The calculated formation energy, volume per atom and density of a set of crystals that contain titanium

Using r2SCAN in the unnamed plane-wave code, we calculated the formation energy, volume per atom and density of 12 crystals that contain titanium, and the results are collected in the table below. Mean atomic masses come straight from the formulae rather than from the calculations.

```
crystal              formation energy (eV/atom)  volume per atom (Å³)  density (g/cm³)  mean atomic mass (u)
Ti3Ag2P6TeO24 (R3)                      -2.3511                 13.11              3.7                 29.35
Ti3Al (P6_3/mmc)                        -0.3098                 16.56              4.3                 42.65
SrMgTi2O6 (Fm-3m)                       -3.0989                 11.50              4.4                 30.37
Ti3CN2 (C2/m)                           -1.6825                  9.68              5.3                 30.60
TiTa2Al9 (Fmmm)                         -0.3995                 15.65              5.8                 54.38
Ti2NiRuSi2 (P2_1/m)                     -0.8518                 13.70              6.3                 51.94
TiGe2 (Fddd)                            -0.3987                 15.82              6.8                 64.38
Ba3HfTi2O9 (P4mm)                       -3.4753                 13.40              6.9                 55.35
ZrTiPb2O6 (Pmm2)                        -2.6199                 13.84              7.8                 64.95
ZrHf4Ti2IrSi8 (Pm)                      -0.7383                 16.02              8.5                 82.36
HfTiTe2 (P-62m)                         -0.7284                 22.52              8.9                120.39
HfTiTa2Nb2C6 (P3m1)                     -0.8672                 11.21             10.4                 70.51
```

As a loose trend, the formation energy is higher in those crystals whose volume per atom is larger. The trend is not without exceptions. The volume per atom of Ba3HfTi2O9 is larger than that of Ti3CN2, 13.40 Å³ compared with 9.68 Å³, but the formation energy of Ba3HfTi2O9 is lower: -3.4753 eV/atom against -1.6825 eV/atom. A further exception comes from ZrTiPb2O6 and HfTiTa2Nb2C6. The volume per atom of ZrTiPb2O6 is larger, 13.84 Å³ compared with 11.21 Å³, but its formation energy of -2.6199 eV/atom is lower than the -0.8672 eV/atom found for HfTiTa2Nb2C6. No crystal in the table has a volume per atom above that of HfTiTe2, which comes to 22.52 Å³, and none falls below that of Ti3CN2, at 9.68 Å³.